**Survey of densities of states near the Fermi level across crystals that contain nitrogen**

Calculations with PBE in FLEUR MaX-R8.1 provided the densities of states near the Fermi level of 15 crystals that contain nitrogen, which are presented in the following table. Prior to these calculations, all structures were relaxed with PBEsol. The mean atomic mass is determined by the formula of each crystal and is therefore independent of the calculations.

| crystal | structure | DOS within 0.2 eV of the Fermi level (states/eV per atom) | mean atomic mass (u) |
|---|---|---|---|
| ZrTi2N3 | I4/mmm | 0.38 | 38.16 |
| CrMo3CN3 | Pm | 0.53 | 49.23 |
| GaCo2NiN | P4/mmm | 0.65 | 52.06 |
| HfTi2N3 | I4/mmm | 0.37 | 52.71 |
| MoN | wurtzite | 0.63 | 54.98 |
| ZrTiTaN3 | P3m1 | 0.40 | 60.34 |
| HfNb2N3 | P-3m1 | 0.44 | 67.72 |
| ZrHfN2 | P4/mmm | 0.31 | 74.43 |
| HfMoN2 | Pnnm | 0.42 | 75.61 |
| ZrHf3C2N2 | Pm | 0.25 | 84.84 |
| Cd3PdN | Pm-3m | 0.43 | 91.53 |
| TaN | P-62m | 0.09 | 97.48 |
| Ta2WCN2 | P-6m2 | 0.27 | 97.63 |
| TaRuN | P4/nmm | 0.70 | 98.68 |
| WN | wurtzite | 0.69 | 98.92 |

For the crystals listed, mean atomic mass and density of states near the Fermi level appear to be unrelated, at least in any clear way. Ta2WCN2 and WN have nearly the same mean atomic mass (97.63 u and 98.92 u), yet their density of states near the Fermi level values differ clearly, at 0.27 states/eV per atom against 0.69 states/eV per atom. The density of states near the Fermi level ranges from 0.09 states/eV per atom for TaN to 0.70 states/eV per atom for TaRuN. Whether all of these crystals can actually be made is not shown by calculations of this kind, and some of them exist only on paper.